Density and volume per atom across crystals of space group I-42m

The table below lists the density and volume per atom of 8 crystals of space group I-42m, calculated with PBE in VASP 6.6.1. Keep in mind that the mean atomic mass comes straight from the formula, not from the calculations.

| crystal | density (g/cm³) | volume per atom (Å³) | mean atomic mass (u) |
|---|---|---|---|
| SiO2 | 2.255 | 14.8 | 20 |
| Al3BP4 | 2.450 | 18.3 | 27 |
| Al3BAs4 | 3.895 | 20.9 | 49 |
| AlB3As4 | 4.607 | 16.2 | 45 |
| Ga3BAs4 | 5.161 | 20.9 | 65 |
| Ga3AlN4 | 5.283 | 11.5 | 37 |
| In3BAs4 | 5.493 | 24.8 | 82 |
| Cd3HgTe4 | 5.982 | 36.4 | 131 |

In general, where the volume per atom is larger, the mean atomic mass is higher too, with some exceptions. SiO2 and Ga3AlN4 go against this: SiO2 has a volume per atom of 14.8 Å³ and Ga3AlN4 one of 11.5 Å³, but the mean atomic mass is 20 u for SiO2 and 37 u for Ga3AlN4, so that of SiO2 is lower. Cd3HgTe4 has the largest volume per atom in the table, at 36.4 Å³, and Ga3AlN4 the smallest, at 11.5 Å³.